The maximum atomic spin moment, formation energy and lattice parameter a given below for 8 crystals of space group Pmc2_1 that contain platinum were obtained from PBE calculations performed with VASP.

| crystal | max. spin moment of an atom (μB) | formation energy (eV/atom) | a (Å) |
|---|---|---|---|
| VAuPtSi3 | 0.0 | -0.400 | 3.53 |
| VPt2Si3 | 0.0 | -0.617 | 3.49 |
| TaCoPtAs3 | 0.0 | -0.336 | 3.59 |
| CrPt2Si3 | 0.3 | -0.545 | 3.44 |
| VNiPt2Si2 | 1.4 | -0.557 | 3.75 |
| Ca2FePtAs2 | 2.1 | -0.743 | 4.39 |
| Mn4HgPt | 3.5 | 0.074 | 3.98 |
| SrMnPt | 4.0 | -0.371 | 4.39 |

Taking the 4 entries that contain silicon separately, we obtain a mean lattice parameter a of 3.55 Å, against 4.09 Å for the rest of the table. The lattice parameter a and the maximum atomic spin moment are positively correlated in this set, in that a larger lattice parameter a usually goes together with a larger maximum atomic spin moment. VAuPtSi3 and CrPt2Si3 provide a counterexample. The lattice parameter a of VAuPtSi3 is larger (3.53 Å against 3.44 Å), but the maximum atomic spin moment of VAuPtSi3 is smaller (0.0 μB against 0.3 μB).